### Density, volume per atom and formation energy of crystals of four elements

I used VASP with r2SCAN to calculate the density, volume per atom and formation energy of 9 crystals of four elements, and the table lists the results. Unlike the other columns, the mean atomic mass was not calculated but derived from the formula of each crystal.

```
crystal      structure  density (g/cm³)  volume per atom (Å³)  formation energy (eV/atom)  mean atomic mass (u)
AlIn5Sb4As2         Pm              5.4                 31.89                     -0.2847                   103
AlGa2Sb2As        Imm2              5.0                 26.87                     -0.3053                    81
Mg5PbSe3S3          Cm              3.5                 26.08                     -1.3499                    55
LiScTeS           Pmm2              3.9                 22.65                     -1.5259                    53
CuAuSnSb          P3m1              9.8                 21.12                     -0.0593                   125
Ti6VW3Si6         P312              7.4                 14.90                     -0.6535                    66
TaInAg2O5         P4mm              7.6                 14.44                     -1.5068                    66
Ba2HfTiO6        Fm-3m              7.3                 13.56                     -3.6015                    60
LaScAl2O6         Imm2              5.4                 10.27                     -3.5688                    33
```

At 31.89 Å³, the volume per atom of AlIn5Sb4As2 is the largest in the set. The smallest volume per atom belongs to LaScAl2O6, with 10.27 Å³. As a tendency, the formation energy and the volume per atom rise together: the crystals whose formation energy is higher are mostly those whose volume per atom is larger.

Compared with AlGa2Sb2As, CuAuSnSb has a higher formation energy, -0.0593 eV/atom against -0.3053 eV/atom. Its volume per atom, however, is smaller: 21.12 Å³ for CuAuSnSb and 26.87 Å³ for AlGa2Sb2As. Crystals that contain oxygen, of which there are 3, average 12.76 Å³ in volume per atom, while the others average 23.92 Å³.